### Computed maximum atomic spin moments of crystals that contain aluminium

Below you find the maximum atomic spin moments for 11 crystals that contain aluminium. The numbers are calculated values. We used LDA in FLEUR. Before these calculations, the structures had been relaxed with PBEsol. The mean atomic mass is not a calculated result. It follows from the formula.

```
crystal        structure  mean atomic mass (u)  max. spin moment of an atom (μB)
Al4CoNi3           Im-3m                    43                             0.000
Al2Fe5              R-3m                    48                             2.243
AlCo3               Pmmn                    51                             1.175
ZnAlFe2Co4        P4/mmm                    55                             2.608
AlCu2Mo            F-43m                    63                             0.000
VAl2Fe4W          P4/mmm                    64                             0.000
Al4CoNiPt2          I4mm                    77                             0.000
Al2Ru5              R-3m                    80                             0.736
TaAlCo2           P4/mmm                    81                             0.000
AlCoPt      half-Heusler                    94                             1.561
PrAl2Au2          P4/nmm                   118                             2.087
```

Among the crystals that contain iron, 3 in all, the mean maximum atomic spin moment is 1.617 μB. Among the others it is 0.695 μB. There is no clear link between the mean atomic mass and the maximum atomic spin moment here.